Computed mean nearest-neighbour distance, density of states near the Fermi level and formation energy of selected crystals of space group P6_3/mmc

Using VASP at the r2SCAN level, we calculated the mean nearest-neighbour distance, density of states near the Fermi level and formation energy of 18 crystals of space group P6_3/mmc. The values are listed below.

| crystal | mean nearest-neighbour distance (Å) | DOS within 0.2 eV of the Fermi level (states/eV per atom) | formation energy (eV/atom) |
|---|---|---|---|
| BaTiTe3 | 2.9903 | 0.39 | -1.272 |
| Zr2TeC | 2.5199 | 0.23 | -1.090 |
| ZrMoN2 | 2.1947 | 0.24 | -1.064 |
| VPbS2 | 2.5042 | 0.37 | -0.881 |
| Nb2BAs | 2.3858 | 0.29 | -0.805 |
| Pd2Si | 2.5317 | 0.41 | -0.482 |
| Nb3C2 | 2.1754 | 0.61 | -0.480 |
| Zr3Pt | 2.9225 | 1.00 | -0.453 |
| RuB2 | 1.9621 | 0.32 | -0.294 |
| Mo2AlC | 2.2805 | 0.45 | -0.204 |
| TiSb | 2.7373 | 1.35 | -0.201 |
| Li2MgGa | 2.6874 | 0.44 | -0.172 |
| MgCuSb | 2.7140 | 0.11 | -0.148 |
| NiSi | 2.2269 | 0.42 | 0.025 |
| Co2Ge | 2.3478 | 0.89 | 0.078 |
| Au2Bi | 2.8730 | 0.33 | 0.168 |
| Al3Ag | 2.6389 | 0.41 | 0.236 |
| CsSb | 3.7772 | 4.58 | 0.529 |

CsSb has the largest mean nearest-neighbour distance in the table, at 3.7772 Å, whereas the smallest mean nearest-neighbour distance belongs to RuB2, at 1.9621 Å. The mean nearest-neighbour distance and the density of states near the Fermi level do not appear to be related in any clear way for these crystals.